# Table of formation energy and minimum direct gap for crystals of space group Pmm2

I have now computed formation energy and minimum direct gap for 9 crystals of space group Pmm2 with PBE, running VASP, and the results are collected in the following table. Mean atomic masses follow from the formulas alone. They are not output of the calculations.

```json
[
  {"crystal": "Si3GeO8", "formation energy (eV/atom)": -2.3417, "mean atomic mass (u)": 24, "minimum direct gap (eV)": 3.5},
  {"crystal": "Al8AsP7", "formation energy (eV/atom)": -0.6088, "mean atomic mass (u)": 32, "minimum direct gap (eV)": 1.5},
  {"crystal": "Si11Ge", "formation energy (eV/atom)": 0.0076, "mean atomic mass (u)": 32, "minimum direct gap (eV)": 0.7},
  {"crystal": "SrCaTi2O6", "formation energy (eV/atom)": -3.1397, "mean atomic mass (u)": 32, "minimum direct gap (eV)": 2.4},
  {"crystal": "ZrWO5", "formation energy (eV/atom)": -2.5406, "mean atomic mass (u)": 51, "minimum direct gap (eV)": 1.9},
  {"crystal": "Ta2O5", "formation energy (eV/atom)": -2.8104, "mean atomic mass (u)": 63, "minimum direct gap (eV)": 2.7},
  {"crystal": "Hf3TiS8", "formation energy (eV/atom)": -1.3974, "mean atomic mass (u)": 70, "minimum direct gap (eV)": 1.1},
  {"crystal": "LaNbPb2O6", "formation energy (eV/atom)": -2.2354, "mean atomic mass (u)": 74, "minimum direct gap (eV)": 2.1},
  {"crystal": "ZrHf3Se8", "formation energy (eV/atom)": -1.0351, "mean atomic mass (u)": 105, "minimum direct gap (eV)": 0.3}
]
```

As far as I can see, the minimum direct gap tends to run against the formation energy: where the formation energy is higher, the minimum direct gap is usually smaller. I note an exception in Si3GeO8 compared with SrCaTi2O6: its formation energy is higher (−2.3417 eV/atom versus −3.1397 eV/atom), while its minimum direct gap is larger (3.5 eV versus 2.4 eV).